Computed formation energy and density of states near the Fermi level for crystals of two elements

For 9 crystals of two elements, the formation energy and density of states near the Fermi level were calculated in VASP 6.6.1 with LDA, and the table collects the results. The mean atomic mass was not a calculated result but followed from the formula.

| crystal | formation energy (eV/atom) | DOS within 0.2 eV of the Fermi level (states/eV per atom) | mean atomic mass (u) |
|---|---|---|---|
| YB6 (Pm-3m) | -0.41 | 0.12 | 22 |
| V2N (I4_1/amd) | -1.16 | 0.86 | 39 |
| NbP (P6_3/mmc) | -0.57 | 0.50 | 62 |
| CoRh (Cmmm) | 0.31 | 2.00 | 81 |
| Ge9Pb (R3m) | 0.09 | 0.09 | 86 |
| CoRu3 (Pmm2) | 0.05 | 1.05 | 91 |
| In3Rh2 (P-3m1) | -0.38 | 0.63 | 110 |
| InSn4 (Ccce) | 0.06 | 0.52 | 118 |
| IrW (P4/mmm) | -0.30 | 0.43 | 188 |

CoRh had the highest density of states near the Fermi level, 2.00 states/eV per atom, and Ge9Pb the lowest, 0.09 states/eV per atom. We saw no clear link between the density of states near the Fermi level and the formation energy of these crystals.